## Mean nearest-neighbour distance and formation energy for crystals that contain lanthanum

Calculated mean nearest-neighbour distance and formation energy for 20 crystals that contain lanthanum are given in the table. The calculations used PBEsol as implemented in VASP 6.6.1.

\begin{tabular}{lrrr}
\hline
crystal & structure & mean nearest-neighbour distance (Å) & formation energy (eV/atom) \\
\hline
LaYSi2O7 & C2/c & 1.76 & -3.2881 \\
La2V2O7 & Fd-3m & 2.03 & -2.9741 \\
LaTa2TlO7 & P4/mmm & 2.11 & -2.8173 \\
La2ScTaO7 & Cmmm & 2.13 & -3.2540 \\
LaIn2SbO6 & R32 & 2.17 & -1.9140 \\
LaLuO3 & I4/mcm & 2.20 & -3.5714 \\
Sr2LaTaO6 & P4/mmm & 2.25 & -2.8264 \\
LaY3N4 & Pm-3m & 2.48 & -1.6985 \\
LaCoCuGe2 & I-4m2 & 2.55 & -0.5560 \\
LaYPt4Si4 & Cmmm & 2.57 & -1.0797 \\
LaGaInCo & Cmmm & 2.63 & -0.3843 \\
LaGa5Co & P4/mmm & 2.63 & -0.4569 \\
LaScFe4 & F-43m & 2.64 & -0.0344 \\
La2Y2Si3 & P-6m2 & 2.76 & -0.3576 \\
LaMnGa2 & P4/mmm & 2.77 & -0.2468 \\
LiLaSi & P6\_3/mmc & 2.81 & -0.5253 \\
LaGdPt4 & F-43m & 2.87 & -1.0884 \\
LaMgGa & P-6m2 & 2.96 & -0.3734 \\
LaSn4 & Cmcm & 3.15 & -0.5135 \\
LaBi2 & Cmce & 3.19 & -0.7522 \\
\hline
\end{tabular}

Of the crystals listed, LaScFe4 has the highest formation energy, at -0.0344 eV/atom, while LaLuO3 has the lowest, at -3.5714 eV/atom. On the whole, the mean nearest-neighbour distance follows the formation energy: where the formation energy is higher, the mean nearest-neighbour distance is usually larger too. Compare LaScFe4 with LaBi2. The formation energy is -0.0344 eV/atom for LaScFe4 and -0.7522 eV/atom for LaBi2, so it is higher for LaScFe4, yet the mean nearest-neighbour distance of LaScFe4, 2.64 Å, is smaller than the 3.19 Å of LaBi2. A comparison of LaGaInCo with LaGdPt4 also runs against the trend. With -0.3843 eV/atom against -1.0884 eV/atom, LaGaInCo has the higher formation energy, but its mean nearest-neighbour distance of 2.63 Å is smaller than that of LaGdPt4, which is 2.87 Å. A mean formation energy of -2.9493 eV/atom is found for the 7 crystals that contain oxygen, compared with -0.6205 eV/atom for the remainder.